**Calculated density and mean nearest-neighbour distance for crystals that contain gallium**

This page collects the density and mean nearest-neighbour distance of 14 crystals that contain gallium, as calculated with PET-OMat-S in UPET. The mean atomic mass is not a calculated result. It follows directly from the chemical formula.

| crystal | structure | density (g/cm³) | mean atomic mass (u) | mean nearest-neighbour distance (Å) |
|---|---|---|---|---|
| Ga2Tl2Te3Se | Cmmm | 6.674 | 126 | 2.806 |
| GaInBSb3 | Cm | 5.640 | 93 | 2.521 |
| Ga2In2As3N | R3m | 5.457 | 76 | 2.387 |
| AlGa2InAs2N2 | P3m1 | 5.217 | 57 | 2.173 |
| Ga4Sb2AsP | P1 | 5.015 | 79 | 2.494 |
| Ga3In2As4P | I-4m2 | 5.015 | 77 | 2.527 |
| YAlGaN3 | Cm | 4.821 | 38 | 1.980 |
| Ga3AlAs4 | R3m | 4.684 | 67 | 2.488 |
| Ga3AlAs4 | P-43m | 4.683 | 67 | 2.486 |
| Ga2In2AsP3 | Pmm2 | 4.588 | 67 | 2.462 |
| GaAlAs2 | F-43m | 4.323 | 62 | 2.485 |
| Sr4Al3GaSi4H4 | P3m1 | 3.363 | 39 | 2.122 |
| AlGaS3 | Cc | 2.826 | 39 | 2.246 |
| GaH3 | Fd-3m | 2.377 | 18 | 1.754 |

A larger mean nearest-neighbour distance tends to go with a higher mean atomic mass, although not in every case. One exception is Ga3AlAs4 (R3m) against Ga2In2As3N: Ga3AlAs4 (R3m) has the larger mean nearest-neighbour distance (2.488 Å against 2.387 Å), yet its mean atomic mass is lower, at 67 u compared with 76 u. Ga2Tl2Te3Se has the largest mean nearest-neighbour distance in the table, at 2.806 Å, while GaH3 has the smallest mean nearest-neighbour distance, at 1.754 Å.